The values below are calculated, not measured. They give the formation energy, density and mean nearest-neighbour distance of 11 crystals of three elements, from r2SCAN+rVV10 runs in the unnamed code.

| crystal | structure | formation energy (eV/atom) | density (g/cm³) | mean nearest-neighbour distance (Å) |
|---|---|---|---|---|
| Al2BrN | P-6m2 | −0.616 | 3.10 | 2.223 |
| CsNaSe | P4/nmm | −0.986 | 3.51 | 2.994 |
| YSc3O6 | R3 | −3.888 | 4.35 | 2.077 |
| SrTiO3 | cubic perovskite | −3.532 | 5.15 | 2.110 |
| SnSO | P4/nmm | −0.847 | 5.86 | 2.374 |
| SrW2O6 | C2/m | −2.589 | 7.35 | 1.964 |
| Pb3TeS2 | Cmcm | −0.595 | 7.75 | 2.943 |
| CoIr2Si6 | Immm | −0.479 | 7.97 | 2.332 |
| Pb2TeSe | Pmmm | −0.570 | 8.16 | 3.112 |
| Ti3Cu7Mo3 | R3m | 0.055 | 8.42 | 2.497 |
| LaIr3Pb2 | P6/mmm | −0.050 | 14.89 | 2.824 |

LaIr3Pb2 has the highest density in the table, 14.89 g/cm³. Al2BrN has the lowest, 3.10 g/cm³. The table shows a trend. When the formation energy is higher, the density is mostly higher too. Among the departures from this tendency is Al2BrN. Its formation energy of −0.616 eV/atom exceeds the −3.532 eV/atom of SrTiO3, whereas its density (3.10 g/cm³) is lower than the 5.15 g/cm³ found for SrTiO3. Split the table in two. The 3 crystals that contain lead have a mean density of 10.27 g/cm³. The remaining ones average 5.71 g/cm³.